This table covers 7 crystals of two elements. Their formation energy, elastic constant C11 and elastic constant C12 were calculated with PBEsol+D3(BJ) using SIESTA. Mean atomic masses in the table come directly from the formulas, not from the calculations.

```
crystal             mean atomic mass (u)  formation energy (eV/atom)  C11 (GPa)  C12 (GPa)
InSe (P-6m2)                        96.9                     -0.4450       68.6       28.2
AlSb (zinc blende)                  74.4                     -0.0441       84.6       44.7
GaSb (zinc blende)                  95.7                     -0.0748       85.7       41.1
SrF2 (fluorite)                     41.9                     -4.2200      141.5       55.9
MgO (rock salt)                     20.2                     -2.9528      335.7       81.6
SiC (P6_3mc)                        20.0                     -0.2948      501.0      117.5
SiC (wurtzite)                      20.0                     -0.2906      506.2      114.1
```

Of the crystals listed, SiC (P6_3mc) has the highest elastic constant C12, 117.5 GPa, and InSe the lowest, 28.2 GPa. A higher mean atomic mass goes, on the whole, with a lower elastic constant C12. Similar mean atomic mass does not imply similar elastic constant C12: MgO (20.2 u, 81.6 GPa) and SiC (P6_3mc) (20.0 u, 117.5 GPa) show this.